### Formation energy and mean nearest-neighbour distance of crystals that contain lead

Calculations with PBEsol in VASP give the formation energy and mean nearest-neighbour distance of the 9 crystals that contain lead listed in the table below. The mean atomic mass needs no calculation of this kind, since the formula determines it.

| crystal | mean atomic mass (u) | formation energy (eV/atom) | mean nearest-neighbour distance (Å) |
|---|---|---|---|
| Ge2SnPb3C2 (R3m) | 113.7 | 0.89 | 2.38 |
| Si7Pb (Cm) | 50.5 | 0.19 | 2.38 |
| Au4PbBi (F-43m) | 200.7 | -0.07 | 2.97 |
| Pt2SnPb7 (Cm) | 195.9 | -0.15 | 2.86 |
| Pt6Si2Pb (P-62m) | 159.3 | -0.32 | 2.50 |
| Pb4TeSeS2 (P3m1) | 137.4 | -0.33 | 2.85 |
| Cs2PbI5Br (I4mm) | 131.9 | -1.07 | 3.16 |
| RuSnPb2O6 (C2/m) | 73.0 | -1.23 | 2.11 |
| VPb2AsO6 (Pmm2) | 63.6 | -1.60 | 1.94 |

In this set of crystals, knowing the mean nearest-neighbour distance tells us little about the formation energy. The two show no clear connection. The highest formation energy in the table belongs to Ge2SnPb3C2 (0.89 eV/atom), the lowest to VPb2AsO6 (-1.60 eV/atom).